## Platinum vacancies: density of states near the Fermi level and defect formation energy

Using VASP 6.6.1 and r2SCAN, we calculated the density of states near the Fermi level and defect formation energy of 14 platinum vacancies, and the table that follows lists them for each crystal.

| crystal | crystal structure | defect | DOS within 0.4 eV of the Fermi level (states/eV per atom) | defect formation energy (eV) |
|---|---|---|---|---|
| PdPt5Si5Ge | P4mm | Pt vacancy (site 5 of 5), cell of 47 atoms | 0.196 | 2.24 |
| PtSi | Pnma | Pt vacancy, cell of 31 atoms | 0.234 | 0.43 |
| PdPtGe | Pm | Pt vacancy (site 2 of 3), cell of 26 atoms | 0.242 | 0.85 |
| NiPtSi2 | Pm | Pt vacancy (site 3 of 3), cell of 23 atoms | 0.292 | 2.13 |
| YGa3Pt | I-4m2 | Pt vacancy, cell of 24 atoms | 0.363 | 1.98 |
| PtSn4 | Ccce | Pt vacancy, cell of 29 atoms | 0.372 | 1.35 |
| Al7AgPt5Ru2 | R3m | Pt vacancy (site 5 of 5), cell of 44 atoms | 0.448 | 2.95 |
| CoNiPtSi3 | R3m | Pt vacancy, cell of 23 atoms | 0.475 | 1.90 |
| AuPt | R-3m | Pt vacancy, cell of 31 atoms | 0.616 | 1.28 |
| La3Pt3Bi4 | I-43d | Pt vacancy, cell of 39 atoms | 0.749 | 1.18 |
| PtRu3 | Imm2 | Pt vacancy, cell of 35 atoms | 1.043 | 2.20 |
| Pt4Os | R-3m | Pt vacancy (next to 12 Pt), cell of 34 atoms | 1.086 | 0.87 |
| Pt5Rh3 | I4/mmm | Pt vacancy (next to 6 Pt and 6 Rh), cell of 31 atoms | 1.477 | 1.10 |
| PtRh | R-3m | Pt vacancy, cell of 31 atoms | 1.478 | 1.18 |

The density of states near the Fermi level is highest for the Pt vacancy in PtRh, at 1.478 states/eV per atom, and lowest for the Pt vacancy in PdPt5Si5Ge, at 0.196 states/eV per atom. The density of states near the Fermi level and the defect formation energy do not appear to be related in any clear way for these crystals. The defects are taken to be neutral, with energies given for atoms exchanged with the pure elements.